## Computed defect formation energy and maximum atomic spin moment for point defects in crystals that contain platinum

The defect formation energy and maximum atomic spin moment in this table came from PBEsol calculations run in Quantum ESPRESSO, one for each of the 11 point defects in crystals that contain platinum.

```
crystal,crystal structure,defect,defect formation energy (eV),max. spin moment of an atom (μB)
MnPtSb,half-Heusler,"Pt vacancy, cell of 23 atoms",1.9,3.84
Fe3Pt,Cu3Au type,"Fe vacancy, cell of 31 atoms",1.7,2.79
Fe6NiPt,P4/mmm,"Ni-on-Pt antisite, cell of 32 atoms",0.4,2.75
Al6CoPt3,P3m1,"Co-on-Al antisite (site 4 of 6), cell of 30 atoms",2.4,1.79
NiPtF6,R-3,"Cu interstitial, cell of 33 atoms",1.9,1.54
Ti2VPt,Heusler,"Pt vacancy, cell of 31 atoms",4.7,1.52
Ti2Pt2SiGe,R3m,"Ti-on-Pt antisite (next to 3 Ge, 1 Si and 4 Ti), cell of 24 atoms",4.7,1.03
NiCuPt,half-Heusler,"Pt vacancy, cell of 23 atoms",-0.3,0.95
CoPtO2,R-3m,"Co-on-Pt antisite, cell of 28 atoms",0.3,0.87
NiPt,P4/mmm,"Pt-on-Ni antisite, cell of 32 atoms",0.1,0.80
Rb2PtCl6,Fm-3m,"Rb vacancy, cell of 35 atoms",5.3,0.09
```

Put side by side, maximum atomic spin moment and defect formation energy showed no clear relation for these crystals. The highest defect formation energy in the table belonged to the Rb vacancy in Rb2PtCl6 (5.3 eV), and the lowest defect formation energy belonged to the Pt vacancy in NiCuPt (-0.3 eV). Each defect was neutral, and its energy counted atoms as exchanged with the pure elements.